Mean nearest-neighbour distance and formation energy of crystals that contain selenium

The mean nearest-neighbour distance and formation energy of 11 crystals that contain selenium were computed at the LDA level with SIESTA. The table below collects the results. The mean atomic mass was not a result of the calculations. It followed directly from the formula.

| crystal | structure | mean nearest-neighbour distance (Å) | mean atomic mass (u) | formation energy (eV/atom) |
|---|---|---|---|---|
| Ga2In6Te3Se5 | Pm | 2.628 | 100 | -0.40 |
| HgCdSe2 | R3m | 2.622 | 118 | -0.37 |
| MgZn2CdSe4 | P3m1 | 2.481 | 73 | -0.71 |
| HfSe2 | Pca2_1 | 2.605 | 112 | -1.23 |
| ZrTiTe2Se2 | P2/m | 2.651 | 92 | -1.05 |
| Ni2SeS | P3m1 | 2.185 | 57 | -0.29 |
| Ge2Sn2SeS3 | Cm | 2.709 | 70 | -0.45 |
| GeSb2Se4 | R3m | 2.785 | 90 | -0.27 |
| AgAu2PSe4 | I-42m | 2.404 | 106 | 0.16 |
| ZnSe | zinc blende | 2.435 | 72 | -0.57 |
| TaPt3Se7S | P3m1 | 2.513 | 113 | -0.47 |

In these results, mean nearest-neighbour distance and formation energy did not appear to be related in any clear way. The calculated formation energy was highest for AgAu2PSe4 (0.16 eV/atom) and lowest for HfSe2 (-1.23 eV/atom). HgCdSe2 and HfSe2 had nearly the same mean nearest-neighbour distance (2.622 Å and 2.605 Å), but their formation energy differed clearly (-0.37 eV/atom against -1.23 eV/atom).